**Table of refractive index at 589 nm with excitons and reflectance at 589 nm for crystals of two elements**

The table lists refractive index at 589 nm with excitons and reflectance at 589 nm for 7 crystals of two elements. I calculated every value with HSE06+BSE, running VASP. The crystal structures were relaxed with HSE06 before these calculations.

```
crystal             refractive index at 589 nm, with excitons  reflectance at 589 nm (%)
BP (zinc blende)                                         3.22                         28
ScN (zinc blende)                                        2.64                         20
Mg2C3 (Pnnm)                                             2.61                         20
TiO2 (I4_1/amd)                                          2.54                         19
MgSe (zinc blende)                                       2.44                         18
MgO (rock salt)                                          1.85                          8
SiO2 (P3_221)                                            1.60                          5
```

The highest reflectance at 589 nm belongs to BP (28 %), while SiO2 has the lowest (5 %). Where the refractive index at 589 nm with excitons is higher, the reflectance at 589 nm tends to be higher too.